Crystals of space group I-4m2 and their calculated mean nearest-neighbour distance, lattice thermal conductivity at 300 K and elastic constant C33

For 6 crystals of space group I-4m2 we calculated the mean nearest-neighbour distance, lattice thermal conductivity at 300 K and elastic constant C33 with PET-MAD-S 1.6 in UPET 0.3.1, and the table collects the results.

```
crystal    mean nearest-neighbour distance (Å)  lattice thermal conductivity at 300 K (W/(m K))  C33 (GPa)
AlB2N3                                    1.65                                           200.26     606.82
Al3AsP2                                   2.39                                            56.50     114.99
AlGa2As3                                  2.45                                            32.78     101.58
GaIn2P3                                   2.47                                            41.26     104.24
Mg3SeS2                                   2.48                                            18.42      67.97
GaIn2As2P                                 2.52                                            22.39      88.79
```

In general, a larger mean nearest-neighbour distance comes with a lower elastic constant C33 in this table, with some exceptions. GaIn2P3 and AlGa2As3 go against the trend. GaIn2P3 has the larger mean nearest-neighbour distance of the two (2.47 Å versus 2.45 Å), but its elastic constant C33 of 104.24 GPa is higher than the 101.58 GPa we get for AlGa2As3. If you scan the mean nearest-neighbour distance column, the top value belongs to GaIn2As2P with 2.52 Å and the bottom value to AlB2N3 with 1.65 Å.